# Calculated longitudinal speed of sound, Young's modulus, bulk modulus and volume per atom of crystals that contain cadmium

You'll find 11 crystals that contain cadmium listed below together with their longitudinal speed of sound, Young's modulus, bulk modulus and volume per atom, each calculated with SevenNet-0 using SevenNet 0.13.0.

```
crystal          structure  longitudinal speed of sound (km/s)  Young's modulus (GPa)  bulk modulus (GPa)  volume per atom (Å³)
Ba3CdSb2O9           P-3m1                               5.338                    151                 112                 15.03
Zn4Cd3O7              Imm2                               5.080                     80                 114                 14.24
MgCdW2O8                P2                               5.080                    120                 122                 12.41
CaMg2CdSe4              Cm                               4.032                     35                  41                 29.77
Cs2CdPbBrCl5          Pmmm                               2.990                     23                  24                 34.94
Mg2Zn2CdO5            Imm2                               5.918                    100                 115                 13.18
Mg2In2CdSiO8            Cm                               5.938                    114                 127                 12.43
In2Cd         antifluorite                               2.629                     15                  39                 28.43
ZnCd2TeSe2            Imm2                               3.363                     36                  43                 29.75
GaCdCuS3                Cc                               4.516                     58                  62                 21.29
Cd2SiGeAs4             I-4                               3.805                     41                  53                 25.69
```

In most cases a higher Young's modulus goes with a higher bulk modulus, although there are exceptions. There are exceptions, such as Ba3CdSb2O9 compared with Mg2Zn2CdO5. The Young's modulus is higher for Ba3CdSb2O9, at 151 GPa rather than 100 GPa, and yet the bulk modulus is lower, at 112 GPa rather than 115 GPa. The Young's modulus ranges from 15 GPa for In2Cd up to 151 GPa for Ba3CdSb2O9. The 5 crystals that contain oxygen have a mean Young's modulus of 113 GPa, compared with 35 GPa for the rest.